For 6 crystals of space group P6_3/mmc, the table reports maximum zone-centre phonon frequency without LO shift, volume per atom, minimum optical phonon frequency and density of states near the Fermi level as obtained from calculations with AM05. These calculations were carried out in SIESTA.

```
crystal  max. phonon at Γ, no LO shift (cm⁻¹)  volume per atom (Å³)  min. optical phonon at Γ (cm⁻¹)  DOS within 0.2 eV of the Fermi level (states/eV per atom)
CaCuSb                                  233.1                 22.80                               25                                                      0.097
CaCuP                                   315.9                 18.08                              106                                                      0.139
Mg2PtSn                                 314.3                 19.64                               54                                                      0.205
Cu                                      282.0                 11.16                               88                                                      0.304
TiMoN2                                  632.0                  9.63                              132                                                      0.578
Rh                                      255.5                 13.53                              105                                                      1.457
```

In most cases, a larger volume per atom goes with a lower density of states near the Fermi level. A counterexample is found in Mg2PtSn and CaCuP. With 19.64 Å³ against 18.08 Å³, Mg2PtSn has the larger volume per atom. With 0.205 states/eV per atom against 0.139 states/eV per atom, its density of states near the Fermi level is still higher than that of CaCuP.

At 1.457 states/eV per atom, the density of states near the Fermi level of Rh is the highest in the set. At 0.097 states/eV per atom, that of CaCuSb is the lowest. Crystals that contain copper number 3 in this table. Their mean density of states near the Fermi level is 0.180 states/eV per atom, compared with 0.747 states/eV per atom for the others.